## Single layers, calculated electron affinity, ionisation energy and band gap

The table lists electron affinity, ionisation energy and band gap for 9 single layers, calculated with rVV10 in VASP. The structures used here were relaxed with PBE+D3(BJ) in advance.

| crystal | electron affinity (eV) | ionisation energy (eV) | band gap (eV) |
|---|---|---|---|
| MoSe2 | 3.841 | 5.4 | 1.570 |
| GaInSeS | 4.709 | 5.9 | 1.224 |
| MoS2 | 4.228 | 6.0 | 1.798 |
| HfSe2 | 5.035 | 5.5 | 0.500 |
| ZnCd3Se4 | 4.286 | 6.1 | 1.851 |
| HfBrN | 3.977 | 6.2 | 2.201 |
| Hf2SeS3 | 5.213 | 6.0 | 0.834 |
| Hf3SeS5 | 5.177 | 6.1 | 0.962 |
| GaInSe2 | 4.402 | 6.0 | 1.626 |

Band gap ranges from 0.500 eV for HfSe2 to 2.201 eV for HfBrN. Crystals with a larger electron affinity mostly have a smaller band gap. Against this tendency, the electron affinity of ZnCd3Se4 exceeds that of MoSe2 (4.286 eV against 3.841 eV), while its band gap is larger: 1.851 eV against 1.570 eV. The 4 entries that contain hafnium average 1.124 eV in band gap, against 1.614 eV for all other entries.